Given below: density of states near the Fermi level and maximum atomic spin moment of 9 point defects in crystals that contain nickel. All values were calculated with LDA, using GPAW. Before these calculations, the structures had been relaxed with PBEsol.

| crystal | crystal structure | defect | DOS within 0.4 eV of the Fermi level (states/eV per atom) | max. spin moment of an atom (μB) |
|---|---|---|---|---|
| ZnAl4Ni | I422 | Mn-doped, cell of 24 atoms | 0.4 | 0.0 |
| AlNi3 | Cu3Au type | 25% Ge | 1.0 | 0.0 |
| NiCu | R-3m | 25% Au | 1.3 | 0.1 |
| Co2Ni3Pd | P3m1 | 16.7% Zn, −3% biaxial strain in the (0001) plane | 1.2 | 1.7 |
| CoNiPd | P-3m1 | 25% Zn | 1.2 | 1.8 |
| Cr3NiSb4 | P-3m1 | 25% As | 0.8 | 2.3 |
| FeNi5Pt2 | P4/mmm | 20% Pd | 1.3 | 2.8 |
| MnFe2Ni9 | P4/mmm | 11.1% Li | 0.9 | 3.0 |
| MnNi2Sn | Heusler | 25% In | 0.7 | 3.3 |

No clear link between density of states near the Fermi level and maximum atomic spin moment is visible here.